# The maximum gap near the Fermi level, outward shift of the neighbours, defect formation energy and maximum shift of a host atom of point defects in crystals that contain gallium

The unnamed code was used to compute the maximum gap near the Fermi level, outward shift of the neighbours, defect formation energy and maximum shift of a host atom of 9 point defects in crystals that contain gallium with r2SCAN+D3(BJ). The table collects the results.

```
crystal	crystal structure	defect	max. gap near the Fermi level (eV)	mean outward shift of neighbours (Å)	defect formation energy (eV)	max. shift of a host atom (Å)
GaIn3Se3S	P3m1	S-on-Se antisite (site 3 of 3), cell of 32 atoms	0.9	-0.03	-0.234	0.028
Ga2In2TeSe3	R3m	Te-on-Se antisite (site 3 of 3), cell of 32 atoms	0.5	0.07	0.376	0.074
Ga2TeSe	P6_3mc	Te-on-Se antisite, cell of 72 atoms	0.9	0.09	0.422	0.094
GaInSeS	P-6m2	In-on-Ga antisite, cell of 32 atoms	1.2	0.13	0.151	0.174
ScAlGa2O6	R3	Al-on-Sc antisite, cell of 40 atoms	4.7	-0.13	1.503	0.175
Ga4PN3	P-43m	N-on-P antisite, cell of 64 atoms	0.3	-0.24	-1.696	0.239
AlGa7Se5S3	P3m1	Se vacancy (site 1 of 5), cell of 47 atoms	0.9	-0.32	3.558	0.328
GaBiO3	R3c	Bi-on-Ga antisite, cell of 30 atoms	2.6	0.26	4.548	0.360
LaGaSe2O	Pca2_1	O vacancy, cell of 39 atoms	0.9	0.20	5.907	0.616
```

As a rule, the defect formation energy goes up with the maximum shift of a host atom. It is a tendency, not a law. The tendency does not hold for the N-on-P antisite in Ga4PN3 and the Te-on-Se antisite in Ga2In2TeSe3. With 0.239 Å against 0.074 Å, the N-on-P antisite in Ga4PN3 has the larger maximum shift of a host atom, but with -1.696 eV against 0.376 eV, its defect formation energy is lower. The 3 crystals that contain oxygen have a mean defect formation energy of 3.986 eV. The others average 0.429 eV. The defect formation energy ranges from -1.696 eV for the N-on-P antisite in Ga4PN3 up to 5.907 eV for the O vacancy in LaGaSe2O. Two points about the defects. They are neutral, and their energies are for atoms exchanged with the pure elements.